Worked example: elastic constant C33 and elastic constant C13 for crystals of three elements

Each row of the table is one of 11 crystals of three elements. The columns give elastic constant C33 and elastic constant C13, calculated with PBEsol and the program GPAW.

<table>
<tr><th>crystal</th><th>structure</th><th>C33 (GPa)</th><th>C13 (GPa)</th></tr>
<tr><td>HfSnTe4</td><td>I-4</td><td>24.01</td><td>14</td></tr>
<tr><td>Cd2PI</td><td>P3m1</td><td>34.08</td><td>10</td></tr>
<tr><td>NaHgP</td><td>P6_3mc</td><td>37.56</td><td>6</td></tr>
<tr><td>Li2PdH4</td><td>I4/mmm</td><td>71.44</td><td>11</td></tr>
<tr><td>Cu7AgO4</td><td>R-3m</td><td>106.05</td><td>115</td></tr>
<tr><td>SiGeSn2</td><td>P3m1</td><td>112.54</td><td>34</td></tr>
<tr><td>Ca2ZnP2</td><td>I4/mmm</td><td>114.41</td><td>10</td></tr>
<tr><td>Sn2SeO3</td><td>R-3m</td><td>158.50</td><td>46</td></tr>
<tr><td>AgBiO2</td><td>R-3m</td><td>200.38</td><td>90</td></tr>
<tr><td>TiAl2W</td><td>P4/mmm</td><td>232.86</td><td>111</td></tr>
<tr><td>TaNb2C3</td><td>P-3m1</td><td>566.71</td><td>205</td></tr>
</table>

Compare any two crystals in the table. In most cases, the one with the higher elastic constant C33 also has the higher elastic constant C13. An example against the trend is Sn2SeO3 compared with Cu7AgO4. With 158.50 GPa against 106.05 GPa, Sn2SeO3 has the higher elastic constant C33. Its elastic constant C13, however, is lower: 46 GPa against 115 GPa.